## Electronic permittivity, band gap and density of crystals of space group I-4 that contain selenium from calculation

Below are 10 crystals of space group I-4 that contain selenium. For each one, unnamed-code calculations at the r2SCAN level give the electronic permittivity, band gap and density shown.

| crystal | electronic relative permittivity | band gap (eV) | density (g/cm³) |
|---|---|---|---|
| GeSnSe4 | 6.405 | 1.86 | 4.62 |
| ZnGa2Se4 | 6.748 | 2.04 | 5.10 |
| Ga2CdSe4 | 6.545 | 1.96 | 5.16 |
| Al4SeC2S | 6.323 | 1.87 | 3.19 |
| ZnIn2Se4 | 6.757 | 1.50 | 5.28 |
| MgAlGaSe4 | 5.343 | 2.93 | 4.04 |
| GaAuSiSe4 | 7.904 | 1.50 | 5.80 |
| ZnAl2Se4 | 5.639 | 2.87 | 4.27 |
| AlGaSe5 | 8.645 | 1.95 | 4.61 |
| GaAg2BSe4 | 7.967 | 1.34 | 5.79 |

MgAlGaSe4 has the largest band gap in the table, 2.93 eV, and GaAg2BSe4 has the smallest, 1.34 eV. In general, a higher density goes with a smaller band gap in this table. ZnGa2Se4 does not fit this tendency: its density is higher than that of Al4SeC2S (5.10 g/cm³ against 3.19 g/cm³), yet its band gap is larger, 2.04 eV against 1.87 eV. Another exception appears for Ga2CdSe4 and GeSnSe4. The density of Ga2CdSe4 is higher than that of GeSnSe4, at 5.16 g/cm³ versus 4.62 g/cm³, but Ga2CdSe4 has a larger band gap: 1.96 eV compared with 1.86 eV. Down one group, the band gap falls steadily: ZnAl2Se4 2.87 eV, ZnGa2Se4 2.04 eV, ZnIn2Se4 1.50 eV.